**Table of density and formation energy for crystals of four elements**

This table holds density and formation energy for 9 crystals of four elements. The values come from PBE+D3(BJ) calculations run in VASP 6.6.1.

```
crystal      structure  density (g/cm³)  formation energy (eV/atom)
AlB5P2N4            Cm             2.25                      -0.442
TiW3Te3Se5          Pm             8.83                      -0.452
VSnSe3S             Pm             5.54                      -0.495
LiAgAu2I8          P-1             6.54                      -0.554
NbWMo2Se8         Pmm2             7.60                      -0.686
Sc2Sb2Te5Se         Pm             6.00                      -0.730
CuP2HO6            R32             4.97                      -1.008
TaNbMo2S8        P-6m2             5.56                      -1.071
TaNbMo2S8         Imm2             5.55                      -1.071
```

Of all entries, TiW3Te3Se5 has the highest density (8.83 g/cm³) and AlB5P2N4 the lowest density (2.25 g/cm³). Sorting the crystals by formation energy leaves the densities without a clear trend.